**Change in volume per atom, distance to the site's neighbours and density of states near the Fermi level across a set of point defects in crystals that contain zirconium**

Using Quantum ESPRESSO 7.5 with PBEsol, the change in volume per atom, distance to the site's neighbours and density of states near the Fermi level were calculated for 9 point defects in crystals that contain zirconium, and the results are gathered in the table.

| crystal | crystal structure | defect | change in volume (%) | mean distance to neighbours (Å) | DOS within 0.4 eV of the Fermi level (states/eV per atom) |
|---|---|---|---|---|---|
| Zr2Ir | I4/mcm | Nb-doped, cell of 24 atoms | -1.07 | 3.1913 | 1.1 |
| Zr | hcp | Na-doped, cell of 36 atoms | 0.07 | 3.1932 | 1.1 |
| Zr2V3Fe | R-3m | 12.5% Sc | -0.22 | 2.9995 | 1.0 |
| ZrNi2 | cubic Laves | 25% Sc | -0.71 | 2.8713 | 0.9 |
| ZrMo2 | cubic Laves | 25% W | 0.45 | 2.6746 | 0.6 |
| Zr3C2 | R-3c | 16.7% Hf | -0.70 | 2.2900 | 0.6 |
| ZrTiSi2 | Pmc2_1 | 12.5% Nb | -1.01 | 2.6938 | 0.4 |
| ZrTiN2 | R-3m | 25% Hf | -0.41 | 2.2100 | 0.4 |
| Zr3CN2 | C2/m | O-doped, cell of 24 atoms | 0.02 | 2.3474 | 0.3 |

The change in volume per atom spans from -1.07 % for Nb-doped Zr2Ir up to 0.45 % for ZrMo2 with 25% W. Knowing the change in volume per atom of a crystal here tells us little about its density of states near the Fermi level.